Using PBEsol as implemented in VASP, we obtain the density and volume per atom of 9 crystals of two elements, shown in the table.

```json
[
  {"crystal": "Mg7Pd3 (Im-3m)", "density (g/cm³)": 4.1, "volume per atom (Å³)": 19.73},
  {"crystal": "CoCu (Fd-3m)", "density (g/cm³)": 9.4, "volume per atom (Å³)": 10.87},
  {"crystal": "Ni3Au (R-3m)", "density (g/cm³)": 12.5, "volume per atom (Å³)": 12.37},
  {"crystal": "CuSn3 (C2/m)", "density (g/cm³)": 7.7, "volume per atom (Å³)": 22.69},
  {"crystal": "SrLi3 (Cu3Au type)", "density (g/cm³)": 1.5, "volume per atom (Å³)": 30.72},
  {"crystal": "Ge7Sn (R3m)", "density (g/cm³)": 5.4, "volume per atom (Å³)": 24.26},
  {"crystal": "Hg3Bi (Fm-3m)", "density (g/cm³)": 13.5, "volume per atom (Å³)": 25.00},
  {"crystal": "ZnAl3 (P6_3/mmc)", "density (g/cm³)": 3.8, "volume per atom (Å³)": 15.97},
  {"crystal": "CaIr2 (cubic Laves)", "density (g/cm³)": 13.4, "volume per atom (Å³)": 17.52}
]
```

No consistent trend links the volume per atom to the density among the crystals listed. In units of u and Å³, the ratio of mean atomic mass to volume per atom, times 1.6605, gives the density in g/cm³. With 30.72 Å³, SrLi3 tops the table in volume per atom, and CoCu comes last with 10.87 Å³.